**Calculated mean nearest-neighbour distance and maximum atomic spin moment for crystals of space group P-3m1**

The table below lists the calculated mean nearest-neighbour distance and maximum atomic spin moment of 6 crystals of space group P-3m1. All values were obtained with PBE+D3(BJ) in VASP.

```
crystal    mean nearest-neighbour distance (Å)  max. spin moment of an atom (μB)
VPt2Se6                                 2.5184                               1.5
TiAl2PbO6                               1.9160                               0.2
HfVS4                                   2.4492                               1.1
Hf3V2Te10                               2.7991                               1.4
Li2VF6                                  1.7998                               1.0
VSn2Se6                                 2.6543                               1.4
```

Among these crystals, Hf3V2Te10 has the largest mean nearest-neighbour distance, at 2.7991 Å, and Li2VF6 the smallest, at 1.7998 Å. As a rule, though not without exceptions, the maximum atomic spin moment rises with the mean nearest-neighbour distance. One departure from the rule concerns Hf3V2Te10 and VPt2Se6. Although Hf3V2Te10 has the larger mean nearest-neighbour distance (2.7991 Å, compared with 2.5184 Å), its maximum atomic spin moment of 1.4 μB is smaller than the 1.5 μB of VPt2Se6.